### Poisson's ratio and mean nearest-neighbour distance of crystals that contain germanium

The Poisson's ratio and mean nearest-neighbour distance of 8 crystals that contain germanium are listed in the table below. All values were calculated at the r2SCAN level with the unnamed plane-wave code.

```
crystal	structure	Poisson's ratio	mean nearest-neighbour distance (Å)
CoGe2	fluorite	0.368	2.425
BaGeO3	cubic perovskite	0.209	2.121
SrGeO3	cubic perovskite	0.214	2.059
CaGeO3	cubic perovskite	0.229	2.021
Ge3Sn3N8	Imm2	0.248	1.993
SiGe2Sn3N8	Cm	0.247	1.959
Si2GeSn3N8	Cm	0.273	1.912
Si4GeC5	P3m1	0.161	1.893
```

No consistent trend linking the Poisson's ratio to the mean nearest-neighbour distance can be identified from the values listed.